### Overview of formation energy and band gap for crystals of space group R-3 that contain oxygen

For 12 crystals of space group R-3 that contain oxygen we calculated the formation energy and band gap with PBEsol in GPAW 26.7.0, and the results are in the table below. Unlike the other columns, the mean atomic mass needs no calculation beyond the formula.

```
crystal	formation energy (eV/atom)	mean atomic mass (u)	band gap (eV)
Ba2LaSbO6	-2.6824	63	4.2
BaNi2P2O8	-2.0168	34	1.6
CdFeC2O6	-1.3030	29	0.0
BaNi2As2O8	-1.4377	41	1.5
In6TeO12	-1.5660	53	1.2
BaNi2Sb2O8	-1.3378	48	0.2
Na2TaNbO6	-2.6245	42	2.3
BaNi2Bi2O8	-1.0949	62	0.0
Na2BiPO6	-1.4619	38	0.7
BaNi2N2O8	-0.7178	32	1.2
Mg6WSeO12	-2.2843	30	2.8
NaBiO3	-1.2278	56	1.3
```

There is a rough trend that the band gap is smaller where the formation energy is higher. The trend breaks for BaNi2N2O8 and CdFeC2O6. BaNi2N2O8 has a formation energy of −0.7178 eV/atom and CdFeC2O6 one of −1.3030 eV/atom, yet the band gap is 1.2 eV for BaNi2N2O8 and 0.0 eV for CdFeC2O6, so larger for BaNi2N2O8. The same happens with NaBiO3 and Na2BiPO6. Of the two, NaBiO3 has the higher formation energy (−1.2278 eV/atom vs. −1.4619 eV/atom), while its band gap (1.3 eV) is larger than that of Na2BiPO6 (0.7 eV). Crystals that contain nickel (5 of them) have a mean formation energy of −1.3210 eV/atom, compared with −1.8786 eV/atom for the others.